**Formation energies of crystals of space group P3m1 that contain carbon**

For 12 crystals of space group P3m1 that contain carbon, the formation energies were calculated with PBE, using CP2K. The results are gathered in the table below. The mean atomic mass follows from the formula alone, so it is not among the calculated results.

| crystal | mean atomic mass (u) | formation energy (eV/atom) |
|---|---|---|
| BaCd2TeC | 100.35 | 0.037 |
| Ta4VWC6 | 85.89 | -0.516 |
| Si7Sn3C2 | 48.06 | 0.832 |
| TaVMoC3 | 60.65 | -0.363 |
| TaMo3CN3 | 65.35 | -0.508 |
| Ti8VAlC3N3 | 33.68 | -1.093 |
| ZrSi4C5 | 26.36 | -0.122 |
| Si12SnC3 | 30.74 | 0.314 |
| Ti3Ta3Al2C4 | 65.70 | -0.773 |
| TaSi2Ge2C | 65.73 | 0.303 |
| GeSnPb7C7 | 107.86 | 1.342 |
| Si4GeC3 | 27.63 | 0.038 |

If we compare the mean atomic mass with the formation energy, no clear pattern appears in this set of crystals. Among the crystals, 3 contain tin. Their mean formation energy is 0.829 eV/atom, against -0.333 eV/atom for the other crystals.

It should be kept in mind that these calculations say nothing about whether every crystal here can be made. Some are known only as calculated structures.